The table lists the density and volume per atom of 19 crystals of three elements, calculated with PBE in VASP. The mean atomic mass needed no calculation beyond the formula. Densities from PBE are usually slightly too low, since its volumes are slightly larger than measured.

\begin{tabular}{lrrrr}
\hline
crystal & structure & density (g/cm³) & mean atomic mass (u) & volume per atom (Å³) \\
\hline
Tb2GeO & I-4m2 & 7.55 & 101.62 & 22.4 \\
TaW6Ge & P4mm & 17.36 & 169.58 & 16.2 \\
Yb2YC & P4/mmm & 8.18 & 111.75 & 22.7 \\
ZrInF3 & P4mm & 5.11 & 52.61 & 17.1 \\
ZnSn2N2 & P4\_2/mmc & 4.60 & 66.16 & 23.9 \\
TaSe2F & P4/mmm & 5.79 & 89.47 & 25.6 \\
TmAuB3 & Amm2 & 11.15 & 79.67 & 11.9 \\
Sr2TeO & P4/mmm & 4.46 & 79.71 & 29.7 \\
Sc2SnSe5 & I4/mmm & 5.66 & 75.43 & 22.1 \\
AlBO2 & P4/mmm & 3.18 & 17.45 & 9.1 \\
PdPtSe2 & P-6m2 & 8.81 & 114.86 & 21.6 \\
Zr3PN3 & Pm-3m & 5.31 & 49.52 & 15.5 \\
ZrHfSe3 & P6/mmm & 5.66 & 101.33 & 29.7 \\
NaYPb4 & P4/mmm & 5.10 & 156.78 & 51.1 \\
ZrAgW & P4/mmm & 8.24 & 127.64 & 25.7 \\
Be2CoO3 & P6/mmm & 2.53 & 20.83 & 13.7 \\
La2ZrO3 & Cmmm & 3.56 & 69.51 & 32.4 \\
Ge3SnSe4 & P4/mmm & 5.62 & 81.56 & 24.1 \\
V2AlC & P6/mmm & 4.46 & 35.22 & 13.1 \\
\hline
\end{tabular}

Where the density was higher, the mean atomic mass was usually higher too. TmAuB3 and NaYPb4 went against this. TmAuB3 had the higher density, 11.15 g/cm³ against 5.10 g/cm³, but its mean atomic mass, 79.67 u, was lower than the 156.78 u of NaYPb4. The lower density of NaYPb4 came from the room its atoms occupied: 51.1 Å³ per atom, compared with 11.9 Å³ for TmAuB3. This outweighed their greater mass. Another pair that did not follow the tendency was Zr3PN3 and Sr2TeO. Zr3PN3 had the higher density (5.31 g/cm³ versus 4.46 g/cm³), but its mean atomic mass was lower, at 49.52 u against 79.71 u. With a volume per atom of 29.7 Å³ against 15.5 Å³, Sr2TeO ended up less dense than Zr3PN3 despite its heavier atoms. At the top of the range in density stood TaW6Ge with 17.36 g/cm³, and at the bottom Be2CoO3 with 2.53 g/cm³.